The table collects calculated elastic constant C13, bulk modulus and maximum zone-centre phonon frequency without LO shift for 10 crystals that contain magnesium. The method was MACE-MPA-0, and the program MACE.

```
crystal             C13 (GPa)  bulk modulus (GPa)  max. phonon at Γ, no LO shift (cm⁻¹)
MgZn2Cd2Te5 (R3m)       23.24                  38                                   257
MgFeTe2 (P-4m2)         34.53                  42                                   246
MgHgSe2 (P3m1)          27.87                  42                                   248
Mg6TeSeS4 (R3)          30.73                  46                                   326
Mg4As2Se (P4/mmm)       25.18                  50                                   255
MgZn2Se3 (P-3m1)        41.41                  68                                   263
MgZn2Cd3O6 (P31m)       78.91                 101                                   523
Mg2HfTiO6 (R3)          75.38                 150                                   669
MgCdGe2O6 (R3)          76.93                 157                                   661
MgTiCo6C2 (P4/mmm)     112.46                 193                                   614
```

There is a tendency for maximum zone-centre phonon frequency without LO shift and bulk modulus to go together: a higher maximum zone-centre phonon frequency without LO shift generally comes with a higher bulk modulus. Compare Mg2HfTiO6 with MgTiCo6C2. The maximum zone-centre phonon frequency without LO shift of Mg2HfTiO6 is 669 cm⁻¹, that of MgTiCo6C2 614 cm⁻¹, and yet the bulk modulus of Mg2HfTiO6 (150 GPa) is lower than that of MgTiCo6C2 (193 GPa).